We report the densities of 12 crystals that contain tellurium, calculated at the PBE+D3(BJ) level with the unnamed plane-wave code. Values of the mean atomic mass are derived from the formula rather than from the calculations.

```
crystal               mean atomic mass (u)  density (g/cm³)
Bi2Sb4Te9 (C2/m)                    136.89             7.06
HfTe5 (Cmcm)                        136.08             7.04
Bi4TeSe5 (R3m)                      135.84             7.79
W2TeSe3 (P3m1)                      122.03             9.71
ZrTe2 (Pa-3)                        115.47             6.52
Re4Te3Se2S3 (Cm)                    115.15             9.58
ZrGeTe4 (Cmc2_1)                    112.38             6.59
Hf3Sn3Te5SeS6 (P31m)                100.05             6.43
ZrSi2Te8C (P3m1)                     98.35             3.03
TeSe3 (P3_121)                       91.13             5.71
Ga3Ag3TeSe5 (Cm)                     87.94             5.97
Nb4Te3S5 (Cm)                        76.23             5.96
```

A higher density is, for the most part, accompanied by a higher mean atomic mass. W2TeSe3 and Bi2Sb4Te9 run counter to this tendency. The density of W2TeSe3 (9.71 g/cm³) exceeds that of Bi2Sb4Te9 (7.06 g/cm³), whereas the mean atomic mass of W2TeSe3 (122.03 u) is lower than that of Bi2Sb4Te9 (136.89 u). Bi2Sb4Te9 has the heavier atoms yet the lower density, a result attributable to its volume per atom of 32.2 Å³, compared with 20.9 Å³ for W2TeSe3. Of the crystals considered, W2TeSe3 has the highest density, at 9.71 g/cm³, whereas ZrSi2Te8C has the lowest, at 3.03 g/cm³. The mean density is 5.38 g/cm³ for the 3 crystals that contain zirconium and 7.25 g/cm³ for all others.